## Point defects in crystals that contain oxygen, calculated change in volume per atom, distance to the site's neighbours and gap between filled and empty levels

For 8 point defects in crystals that contain oxygen, the change in volume per atom, distance to the site's neighbours and gap between filled and empty levels were computed at the r2SCANh level in the unnamed plane-wave code and are listed here.

```
crystal,crystal structure,defect,change in volume (%),mean distance to neighbours (Å),gap between filled and empty levels (eV)
Bi2SeO2,I4/mmm,10% Ga,-0.42,1.890,1.5
CrIn2TeO8,Cmmm,"F-doped, cell of 24 atoms",0.95,2.003,1.4
Sc2Ge2O7,C2/m,"P-doped, cell of 33 atoms",3.81,2.139,2.0
Mg2VO3,Immm,"S-doped, cell of 36 atoms",4.51,2.302,3.1
HfO2,P2_1/c,"Br-doped, cell of 24 atoms",4.63,2.550,1.2
Ca2SnO4,Pbam,"As-doped, cell of 28 atoms",6.42,2.649,1.2
SrTiO3,I4/mcm,"Ba-doped, cell of 40 atoms",6.84,2.329,0.6
BaTiO3,P4mm,"Ge-doped, cell of 30 atoms",11.51,2.409,1.2
```

The distance to the site's neighbours ranged from 1.890 Å for Bi2SeO2 with 10% Ga to 2.649 Å for As-doped Ca2SnO4. Crystals with a larger distance to the site's neighbours mostly had a larger change in volume per atom as well, though not in every case. The trend did not hold for Br-doped HfO2 and Ba-doped SrTiO3: Br-doped HfO2 had the larger distance to the site's neighbours (2.550 Å, against 2.329 Å for Ba-doped SrTiO3), but its change in volume per atom, 4.63 %, was smaller than that of Ba-doped SrTiO3, 6.84 %.